For 6 tin interstitials in crystals that contain oxygen, PBEsol calculations in VASP 6.6.1 yield the maximum gap near the Fermi level and maximum shift of a host atom shown in the table.

| crystal | crystal structure | defect | max. gap near the Fermi level (eV) | max. shift of a host atom (Å) |
|---|---|---|---|---|
| SiGe2SnO8 | C2 | Sn interstitial, cell of 25 atoms | 1.90 | 0.670 |
| SiGeSn2O8 | C2 | Sn interstitial, cell of 25 atoms | 1.17 | 0.709 |
| Mg2GeSnO6 | R3 | Sn interstitial, cell of 41 atoms | 1.72 | 0.739 |
| Ba2TiSnO6 | Fm-3m | Sn interstitial, cell of 31 atoms | 0.82 | 1.199 |
| Zn3CdSn2O8 | Imm2 | Sn interstitial, cell of 29 atoms | 0.53 | 1.728 |
| CsRbSn2Pb2O7 | P3 | Sn interstitial, cell of 27 atoms | 0.89 | 2.934 |

The maximum gap near the Fermi level ranges from 0.53 eV for the Sn interstitial in Zn3CdSn2O8 up to 1.90 eV for the Sn interstitial in SiGe2SnO8. Crystals with a larger maximum shift of a host atom mostly have a smaller maximum gap near the Fermi level. One exception is the Sn interstitial in Mg2GeSnO6 compared with the Sn interstitial in SiGeSn2O8. Its maximum shift of a host atom is larger (0.739 Å against 0.709 Å), while its maximum gap near the Fermi level is larger (1.72 eV against 1.17 eV).